For 11 crystals of three elements, mean nearest-neighbour distance, formation energy and net spin moment per atom were computed at the PBEsol level using VASP 6.6.1 and are summarized in the table. Mean atomic mass is determined by the formula and was not computed.

```
crystal                mean atomic mass (u)  mean nearest-neighbour distance (Å)  formation energy (eV/atom)  net moment per atom (μB)
MnCu2N2 (P-3m1)                       42.01                               2.0204                        0.14                     0.552
Mn5SeS4 (Cm)                          48.19                               2.3863                       -0.32                     2.355
CrW2O9 (P4/mmm)                       46.97                               1.8573                       -1.86                     0.022
KCrAs (P4/nmm)                        55.34                               2.6998                       -0.19                     0.000
EuAg3Hg2 (Cmmm)                      146.12                               2.8855                       -0.22                     1.182
ZrVTe8 (P422)                        116.30                               2.8269                       -0.39                     0.066
GdYN2 (P-6m2)                         68.54                               2.3175                       -1.70                     1.750
CePtBi (half-Heusler)                181.39                               2.9284                       -0.87                     0.321
DyPtBi (half-Heusler)                188.85                               2.8858                       -0.97                     1.616
CrSbO3 (R3c)                          44.35                               1.9875                       -1.61                     0.000
MnFe6Ge (P4/mmm)                      57.83                               2.4115                       -0.05                     1.524
```

The largest mean nearest-neighbour distance is found for CePtBi, the smallest mean nearest-neighbour distance for CrW2O9. Crystals with a larger mean nearest-neighbour distance tend to have a higher mean atomic mass. For MnCu2N2 and CrW2O9 the trend does not hold: MnCu2N2 has the larger mean nearest-neighbour distance (2.0204 Å, 1.8573 Å for CrW2O9), and its mean atomic mass of 42.01 u is lower than the 46.97 u of CrW2O9.